### Crystals that contain tin: formation energy and minimum direct gap

Listed: formation energy and minimum direct gap of 16 crystals that contain tin, computed with PBEsol in GPAW. The mean atomic mass column is fixed by composition and is not a result of the calculations.

| crystal | structure | mean atomic mass (u) | formation energy (eV/atom) | minimum direct gap (eV) |
|---|---|---|---|---|
| Sn3PbO8 | Cmmm | 57.6 | -1.544 | 0.177 |
| MgSnSe2 | R-3m | 75.2 | -0.799 | 0.366 |
| Li2SnTe3 | Imm2 | 85.9 | -0.520 | 0.525 |
| SnO2 | C2/c | 50.2 | -1.435 | 0.680 |
| ZnSnN2 | R-3m | 53.0 | 0.160 | 0.774 |
| Mg2SnS3 | Immm | 43.9 | -1.079 | 1.021 |
| GeSn3O8 | I-42m | 46.4 | -1.631 | 1.079 |
| Ca2SnPbO6 | I4/m | 50.2 | -1.995 | 1.281 |
| Zn2SnO4 | Pbam | 44.8 | -1.561 | 1.306 |
| CeSnO4 | C2/c | 53.8 | -2.539 | 1.905 |
| MgSnO3 | I4/mcm | 38.2 | -1.838 | 1.905 |
| SnPbOF2 | Pmmn | 76.0 | -1.858 | 2.118 |
| Ca2ZrSnO6 | P4/mmm | 38.6 | -2.703 | 3.165 |
| Si2SnCO8 | P-4m2 | 26.2 | -1.752 | 3.221 |
| Sr2TiSnO6 | P4/m | 43.8 | -2.764 | 3.230 |
| Na2SiSnCO7 | P2_1/m | 26.4 | -2.012 | 3.266 |

A tendency is seen: as the minimum direct gap rises, the formation energy mostly falls. Compare ZnSnN2 (minimum direct gap 0.774 eV, formation energy 0.160 eV/atom) with Sn3PbO8 (minimum direct gap 0.177 eV, formation energy -1.544 eV/atom). ZnSnN2 has the larger minimum direct gap, yet the higher formation energy.

Another exception is given by Si2SnCO8 and CeSnO4. The minimum direct gap of Si2SnCO8 is larger, at 3.221 eV against 1.905 eV, but its formation energy of -1.752 eV/atom is higher than that of CeSnO4, which is -2.539 eV/atom. The 12 crystals that contain oxygen have a mean formation energy of -1.969 eV/atom, the others a mean of -0.559 eV/atom. The formation energy ranges from -2.764 eV/atom for Sr2TiSnO6 to 0.160 eV/atom for ZnSnN2.